Using Quantum ESPRESSO with PBEsol, I calculated the band gap and density of 13 crystals of space group C2/c that contain oxygen, as listed below.

| crystal | band gap (eV) | density (g/cm³) |
|---|---|---|
| CaFeSi2O6 | 0.20 | 3.7 |
| NaZnBO3 | 3.00 | 4.0 |
| Sc2Ge2O7 | 4.35 | 4.2 |
| KSbO2 | 1.84 | 4.4 |
| Ga2O3 | 2.50 | 4.8 |
| TaPO5 | 3.67 | 5.4 |
| TaAsO5 | 3.42 | 5.8 |
| La2SeO6 | 3.28 | 5.9 |
| BaCaPdO3 | 0.00 | 6.0 |
| Li2HfO3 | 4.38 | 6.8 |
| Zr3HfO8 | 4.12 | 7.3 |
| BiSbO4 | 2.69 | 8.4 |
| Cu2PtO2 | 0.00 | 9.7 |

A close pair in band gap was Sc2Ge2O7 and Li2HfO3, at 4.35 eV and 4.38 eV. Their density was not close at all: 4.2 g/cm³ and 6.8 g/cm³. Plotting the density against the band gap for these crystals gave no clear pattern.